**Calculated surface energy and mean nearest-neighbour distance of films with (110) faces**

Listed below are 14 films with (110) faces together with their surface energy and mean nearest-neighbour distance. Each value comes from a calculation with PET-OMAD-S in UPET.

| crystal | crystal structure | film | surface energy (J/m²) | mean nearest-neighbour distance (Å) |
|---|---|---|---|---|
| SiO2(110) | I-42d | 12.5 Å | 1.992 | 1.60 |
| BP(110) | zinc blende | 9.6 Å | 2.250 | 1.92 |
| GaInN2(110) | I-42d | 5.1 Å | 1.656 | 1.93 |
| TiTaC2(110) | P4/mmm | 6.6 Å | 1.879 | 2.14 |
| CdO(110) | zinc blende | 10.9 Å | 0.828 | 2.14 |
| TiSnS4(110) | Imma | 10.0 Å | 0.365 | 2.38 |
| ZnSe(110) | zinc blende | 8.1 Å | 0.390 | 2.39 |
| Si2Sn(110) | I4_1/amd | 3.5 Å | 0.986 | 2.42 |
| TaP(110) | I4_1md | 3.5 Å | 2.489 | 2.44 |
| BaCaSi4(110) | C222_1 | 13.0 Å | 0.651 | 2.61 |
| AlSb(110) | zinc blende | 6.6 Å | 0.618 | 2.66 |
| InP(110) | rock salt | 5.9 Å | 0.827 | 2.69 |
| CdPb4Te5(110) | I4/m | 14.2 Å | 0.302 | 2.99 |
| KCl(110) | CsCl type | 15.9 Å | 0.205 | 3.21 |

The surface energy ranges from 0.205 J/m² for KCl(110) to 2.489 J/m² for TaP(110). In most cases, a higher surface energy goes together with a smaller mean nearest-neighbour distance. Comparing TaP(110) with CdO(110) shows an exception. The surface energy of TaP(110) is higher (2.489 J/m² against 0.828 J/m²), while its mean nearest-neighbour distance is larger (2.44 Å against 2.14 Å).